## Table: minimum direct gap, electron affinity and ionisation energy of films that contain phosphorus

Below are 15 films that contain phosphorus. For each one, the table gives minimum direct gap, electron affinity and ionisation energy. The values come from PBEsol calculations in CP2K. These calculations start from structures relaxed with r2SCAN.

| crystal | crystal structure | film | minimum direct gap (eV) | electron affinity (eV) | ionisation energy (eV) |
|---|---|---|---|---|---|
| Al2In3As3P2(11-20) | R3m | 8.3 Å | 1.401 | 4.08 | 5.35 |
| HgP4(010) | P2_1/c | 15.6 Å | 0.473 | 4.62 | 5.06 |
| In3P2N(11-20) | P3m1 | 5.9 Å | 0.707 | 4.61 | 5.12 |
| Ga2In3As3P2(11-20) | R3m | 4.1 Å | 1.839 | 3.59 | 5.25 |
| Li4PH(001) | I4_1/a | 12.1 Å | 1.488 | 2.08 | 3.39 |
| Ga3As2P(100) | I-4m2 | 4.0 Å | 1.533 | 3.76 | 5.29 |
| Ga3In2As4P(11-20) | R3m | 6.1 Å | 0.613 | 4.68 | 5.04 |
| CaZn2P2(11-20) | P-3m1 | 4.0 Å | 1.701 | 2.98 | 4.67 |
| Al2PN(11-20) | R3m | 5.2 Å | 0.796 | 4.54 | 5.33 |
| BiPO4(001) | Cmcm | 3.6 Å | 3.118 | 3.89 | 7.01 |
| Al3SbPN(010) | Cm | 5.4 Å | 0.503 | 4.66 | 5.02 |
| Sr3P4(010) | Fdd2 | 8.6 Å | 1.003 | 2.23 | 3.22 |
| Al2GaAs2P(11-20) | P3m1 | 7.9 Å | 1.379 | 4.13 | 5.25 |
| AlGa2InP4(010) | Cm | 7.8 Å | 1.890 | 3.97 | 5.69 |
| Al5As3P2(11-20) | R3m | 4.0 Å | 2.141 | 3.92 | 6.01 |

The largest minimum direct gap in the table belongs to BiPO4(001). The smallest belongs to HgP4(010). Crystals with a larger electron affinity mostly have a smaller minimum direct gap. Compare AlGa2InP4(010) with Sr3P4(010). AlGa2InP4(010) has the larger electron affinity: 3.97 eV against 2.23 eV. Its minimum direct gap is larger, though: 1.890 eV against 1.003 eV. For the 3 crystals that contain nitrogen, the mean minimum direct gap comes to 0.669 eV. For all other crystals, it comes to 1.548 eV.